## Mean nearest-neighbour distance and formation energy of crystals of two elements

We calculated mean nearest-neighbour distance and formation energy for 18 crystals of two elements with PBEsol, using SIESTA 5.4.2, and put the results in the table below. Just to be clear, the mean atomic mass comes from the formula, not from the calculations.

```
crystal           mean nearest-neighbour distance (Å)  formation energy (eV/atom)  mean atomic mass (u)
Bi7As (R3m)                                     2.966                      0.0277                   192
BaPt (NiAs type)                                2.932                     -0.7282                   166
BaSn5 (P6/mmm)                                  3.161                     -0.4028                   122
HfMn2 (P6_3/mmc)                                2.530                     -0.3112                    96
LaZn2 (Imma)                                    2.750                     -0.3044                    90
WP2 (P6_3/mmc)                                  2.259                     -0.3709                    82
Cu3Sn (Fm-3m)                                   2.627                      0.0546                    77
SiSn (NiAs type)                                2.828                      0.3349                    73
CaPd (CsCl type)                                3.009                     -0.6447                    73
InCu5 (R32)                                     2.582                      0.0545                    72
HfO2 (Pca2_1)                                   2.054                     -3.7082                    70
NiCu3 (Cmmm)                                    2.487                      0.0139                    62
AlCu3 (P4/mmm)                                  2.555                     -0.1888                    54
PdO2 (fluorite)                                 2.139                     -0.1966                    46
Si5Sn (P3m1)                                    2.396                      0.0998                    43
SrO2 (Cmcm)                                     1.837                     -2.0955                    40
AlP (P6_3/mmc)                                  2.363                     -0.3084                    29
SiO2 (fluorite)                                 1.979                     -1.8680                    20
```

There's a general trend here: the larger the mean nearest-neighbour distance, the higher the mean atomic mass, more or less. It doesn't hold for AlCu3 compared with WP2. Its mean nearest-neighbour distance is larger (2.555 Å against 2.259 Å), yet its mean atomic mass, at 54 u, is lower than that of WP2, at 82 u. The largest mean nearest-neighbour distance in the table belongs to BaSn5, at 3.161 Å, and the smallest to SrO2, at 1.837 Å.